The table lists the density and volume per atom of 9 crystals that contain sodium, calculated with PET-MAD-S 1.6 in UPET 0.3.1.

```
crystal	density (g/cm³)	volume per atom (Å³)
NaNbH3O (P-1)	3.251	11.5
Na3Li3Bi2 (P3m1)	4.051	26.0
NaNO2 (Imm2)	2.201	13.0
NaLiH4N2 (Fdd2)	1.389	9.3
Na3AsS4 (I-43m)	2.583	21.9
Na2Li2AgBr2Cl3 (Imm2)	3.340	21.6
Na6CdSn2 (C2/m)	3.125	28.8
NaI (CsCl type)	3.862	32.2
Na8InHg3Pb4 (P-6m2)	6.155	29.2
```

The largest volume per atom belongs to NaI, at 32.2 Å³. The smallest volume per atom belongs to NaLiH4N2, at 9.3 Å³. Where the volume per atom is larger, the density is usually higher too. Na3AsS4 has a larger volume per atom than NaNbH3O (21.9 Å³ against 11.5 Å³). Its density is nevertheless lower: 2.583 g/cm³ against 3.251 g/cm³. Likewise, Na6CdSn2 has a larger volume per atom than Na2Li2AgBr2Cl3 (28.8 Å³, 21.6 Å³), and still its density of 3.125 g/cm³ is lower than the 3.340 g/cm³ found for Na2Li2AgBr2Cl3. For reference: density is mean atomic mass over volume per atom. Units u and Å³ give g/cm³ after multiplication by 1.6605. Although Na6CdSn2 and Na8InHg3Pb4 are close in volume per atom (28.8 Å³ and 29.2 Å³), the density of Na6CdSn2 is 3.125 g/cm³ and that of Na8InHg3Pb4 is 6.155 g/cm³.